The following values of the density of states near the Fermi level and maximum atomic spin moment refer to 14 crystals of three elements and were obtained from LAK calculations performed with VASP 6.6.1. All structures used here were previously relaxed with PBE.

| crystal | DOS within 0.2 eV of the Fermi level (states/eV per atom) | max. spin moment of an atom (μB) |
|---|---|---|
| Mn4Zn3Au (P4/mmm) | 0.40 | 4.03 |
| Mn2ZnPt (P4mm) | 0.54 | 3.69 |
| FePdPt (Imm2) | 0.50 | 3.43 |
| MnCoAs2 (Pmn2_1) | 0.30 | 3.26 |
| Fe2NiPt (Cmmm) | 0.59 | 3.17 |
| FePtSb (P-62m) | 0.52 | 3.08 |
| FeCoNi2 (Pmm2) | 0.60 | 3.02 |
| Fe2Co2N (P4/mmm) | 0.49 | 2.90 |
| Sr2Co2O5 (P4/mmm) | 0.44 | 2.83 |
| LiFeAs (P4/nmm) | 0.46 | 2.82 |
| Co3Rh2Ru (P3m1) | 0.93 | 2.08 |
| CoCu6Pt (P-6m2) | 0.42 | 2.04 |
| CoAgW2 (Pmmm) | 0.63 | 1.78 |
| TaCo6W (P4/mmm) | 0.30 | 0.84 |

With almost equal maximum atomic spin moment, namely 2.08 μB for Co3Rh2Ru and 2.04 μB for CoCu6Pt, the two crystals nevertheless show a clear difference in density of states near the Fermi level: 0.93 states/eV per atom and 0.42 states/eV per atom. The density of states near the Fermi level does not appear to follow the maximum atomic spin moment in any systematic way for the crystals listed here.